### Crystals of space group R3m compared by elastic constant C11, bulk modulus, elastic constant C13 and Poisson's ratio

We calculate the elastic constant C11, bulk modulus, elastic constant C13 and Poisson's ratio of 8 crystals of space group R3m with EAM, using LAMMPS, and collect the results in the table below.

<table>
<tr><th>crystal</th><th>C11 (GPa)</th><th>bulk modulus (GPa)</th><th>C13 (GPa)</th><th>Poisson's ratio</th></tr>
<tr><td>Al2CoCu2</td><td>125</td><td>85.3</td><td>59</td><td>0.344</td></tr>
<tr><td>Al3NiAg</td><td>159</td><td>97.4</td><td>69</td><td>0.344</td></tr>
<tr><td>Co2NiPd2</td><td>266</td><td>169.7</td><td>113</td><td>0.349</td></tr>
<tr><td>Ni4PdPt2</td><td>256</td><td>170.8</td><td>119</td><td>0.351</td></tr>
<tr><td>Fe2CoPd</td><td>240</td><td>147.2</td><td>90</td><td>0.352</td></tr>
<tr><td>Al2Cu2Ag</td><td>174</td><td>113.2</td><td>79</td><td>0.361</td></tr>
<tr><td>CoCu2Ag2</td><td>189</td><td>126.5</td><td>89</td><td>0.367</td></tr>
<tr><td>AlCu2Ag</td><td>167</td><td>115.5</td><td>85</td><td>0.375</td></tr>
</table>

With 170.8 GPa, Ni4PdPt2 tops the table in bulk modulus, and Al2CoCu2 comes last with 85.3 GPa. Without a single exception, the crystals stand in the same sequence by bulk modulus and by elastic constant C13. Crystals that contain palladium, 3 in number, reach a mean bulk modulus of 162.6 GPa, while the others reach 107.6 GPa.